Calculated formation energy, density and volume per atom for crystals of space group Cmmm

The table below gives the formation energy, density and volume per atom of 10 crystals of space group Cmmm, calculated with MACE-MPA-0 in MACE. The mean atomic mass in the table is not a calculated result. It follows directly from the chemical formula.

<table>
<tr><th>crystal</th><th>formation energy (eV/atom)</th><th>density (g/cm³)</th><th>volume per atom (Å³)</th><th>mean atomic mass (u)</th></tr>
<tr><td>HfSnO4</td><td>−2.7488</td><td>7.87</td><td>12.69</td><td>60.2</td></tr>
<tr><td>Si3SnO8</td><td>−2.4308</td><td>5.01</td><td>9.14</td><td>27.6</td></tr>
<tr><td>BaSr2Ru3O9</td><td>−1.8814</td><td>6.53</td><td>12.87</td><td>50.7</td></tr>
<tr><td>Ti2NbN3</td><td>−1.5016</td><td>6.37</td><td>10.02</td><td>38.4</td></tr>
<tr><td>TaNb3S8</td><td>−0.8741</td><td>4.85</td><td>20.42</td><td>59.7</td></tr>
<tr><td>Ta3AlC4</td><td>−0.3749</td><td>11.73</td><td>10.93</td><td>77.2</td></tr>
<tr><td>GdCoNi4</td><td>−0.2532</td><td>9.03</td><td>13.82</td><td>75.2</td></tr>
<tr><td>TaRe</td><td>−0.2003</td><td>18.67</td><td>16.33</td><td>183.6</td></tr>
<tr><td>Fe2Ni3Pt3</td><td>−0.1821</td><td>13.73</td><td>13.20</td><td>109.1</td></tr>
<tr><td>Fe3Pd</td><td>0.0847</td><td>8.70</td><td>13.07</td><td>68.5</td></tr>
</table>

As a rule, the crystals with a higher formation energy also have a higher mean atomic mass, though the rule is not strict. Ti2NbN3 and HfSnO4 run against this: Ti2NbN3 has the higher formation energy (−1.5016 eV/atom against −2.7488 eV/atom), yet its mean atomic mass is lower (38.4 u against 60.2 u). Look also at Fe3Pd and Ta3AlC4. The formation energy is higher for Fe3Pd, with 0.0847 eV/atom against −0.3749 eV/atom for Ta3AlC4. The mean atomic mass of Fe3Pd, however, is lower: 68.5 u for Fe3Pd against 77.2 u for Ta3AlC4. The formation energy runs from −2.7488 eV/atom for HfSnO4 up to 0.0847 eV/atom for Fe3Pd. The mean formation energy is −2.3537 eV/atom for the 3 crystals that contain oxygen and −0.4716 eV/atom for all the others.